**Distance to the site's neighbours and change in volume per atom calculated for point defects in crystals that contain selenium**

The following table reports calculated distance to the site's neighbours and change in volume per atom for 6 point defects in crystals that contain selenium, obtained with LDA in SIESTA.

| crystal | crystal structure | defect | mean distance to neighbours (Å) | change in volume (%) |
|---|---|---|---|---|
| WSeO | P-6m2 | 25% Nb | 2.102 | 0.4 |
| SnPb3Se4 | Pm-3m | 25% Cl | 3.035 | 0.7 |
| Se | P3_221 | 3.7% Te | 2.684 | 1.5 |
| Sn3Te2Se | P-3m1 | Sb-doped, cell of 24 atoms | 3.018 | 0.4 |
| W2Te2SeS | P3m1 | 25% Sb | 2.825 | -0.7 |
| Sb2Te2Se | Cm | 25% Si | 2.772 | -5.1 |

The change in volume per atom does not follow the distance to the site's neighbours in any clear way across the table. The mean change in volume per atom is -1.8 % among the 3 crystals that contain tellurium and 0.9 % among the remaining ones.